This file holds density and volume per atom for 13 crystals of space group C2/m. The values come from PBE calculations run in the unnamed plane-wave code. The mean atomic mass is not a calculated result. It follows from the formula.

| crystal | density (g/cm³) | mean atomic mass (u) | volume per atom (Å³) |
|---|---|---|---|
| MgAlC2N2 | 2.74 | 17 | 10.4 |
| Ti2C5 | 3.67 | 22 | 10.1 |
| Si3GeO8 | 4.67 | 24 | 8.4 |
| NaP2 | 2.22 | 28 | 21.1 |
| Al4B3Sb | 3.96 | 33 | 13.7 |
| TiSn2O6 | 5.61 | 42 | 12.5 |
| Ta2Al5 | 7.25 | 71 | 16.3 |
| Cd3Hg2O5 | 8.33 | 82 | 16.3 |
| WSe2 | 7.79 | 114 | 24.3 |
| Ba | 3.53 | 137 | 64.5 |
| Ba2Tl3C | 7.54 | 150 | 33.0 |
| Ta9Al | 15.21 | 166 | 18.1 |
| Tl | 10.87 | 204 | 31.2 |

Among these crystals, the density of Ta9Al is highest, at 15.21 g/cm³. The density of NaP2 is lowest, at 2.22 g/cm³. In most cases, the mean atomic mass is higher where the density is higher. This is a tendency, not a rule. One exception is TiSn2O6. It has a higher density than Ba (5.61 g/cm³ against 3.53 g/cm³), but its mean atomic mass is lower (42 u against 137 u). Density is mean atomic mass divided by volume per atom. Ba has the heavier atoms. But its volume per atom is 64.5 Å³, while that of TiSn2O6 is 12.5 Å³. The extra room makes Ba the less dense crystal.

The volumes here come from PBE. They are usually slightly larger than measured, and the densities slightly lower.